## Films with (110) faces: surface energy, work function and mean nearest-neighbour distance

The table lists surface energy, work function and mean nearest-neighbour distance for 11 films with (110) faces, calculated with PBE in GPAW 26.7.0.

```
crystal	crystal structure	film	surface energy (J/m²)	work function (eV)	mean nearest-neighbour distance (Å)
Mo(110)	bcc	15.7 Å	2.879	4.52	2.69
BP(110)	zinc blende	4.8 Å	1.979	5.85	1.93
TiSi(110)	rock salt	9.0 Å	1.917	4.48	2.51
TiSiGe(110)	F222	4.3 Å	1.647	3.81	2.52
TaNbC2(110)	P4/mmm	11.2 Å	1.527	3.62	2.18
TiVGe4(110)	F222	8.6 Å	1.477	4.00	2.55
ZnCu(110)	CsCl type	10.5 Å	1.098	4.71	2.55
Ca(110)	fcc	5.9 Å	0.534	2.79	3.77
GePb(110)	zinc blende	13.7 Å	0.509	4.27	2.78
Sn(110)	I4/mmm	10.3 Å	0.340	4.09	3.20
NaTl(110)	CsCl type	13.6 Å	0.325	3.03	3.30
```

Of all entries, Ca(110) shows the largest mean nearest-neighbour distance (3.77 Å) and BP(110) the smallest (1.93 Å). Crystals with a larger mean nearest-neighbour distance mostly have a lower surface energy. Compare Mo(110) and TaNbC2(110): mean nearest-neighbour distance is 2.69 Å and 2.18 Å, surface energy is 2.879 J/m² and 1.527 J/m². So Mo(110) has the larger mean nearest-neighbour distance but the higher surface energy.